The table lists the surface energy and net spin moment per atom of 9 films that contain manganese, calculated with PBE in VASP.

```
crystal	crystal structure	film	surface energy (J/m²)	net moment per atom (μB)
MnB(001)	Pnma	6.2 Å	3.26	0.8
MnPBr(100)	Pca2_1	8.8 Å	-0.29	1.0
RbMnBr3(10-10)	P6_3/mmc	13.2 Å	0.07	1.0
MnAlAu2(110)	Heusler	6.8 Å	0.96	1.1
Mn2AlGa(110)	Pmmm	13.0 Å	1.50	1.3
MnNiSb(110)	half-Heusler	6.3 Å	1.19	1.3
MnCoPb(11-20)	P6_3/mmc	4.5 Å	0.51	1.6
Mn3CdTe4(10-10)	P-3m1	11.0 Å	0.32	1.6
MnSb(11-20)	NiAs type	6.1 Å	0.97	1.7
```

No clear link between the surface energy and the net spin moment per atom is apparent in these data. Although the surface energy of MnAlAu2(110) (0.96 J/m²) is close to that of MnSb(11-20) (0.97 J/m²), their net spin moment per atom differs clearly: 1.1 μB against 1.7 μB.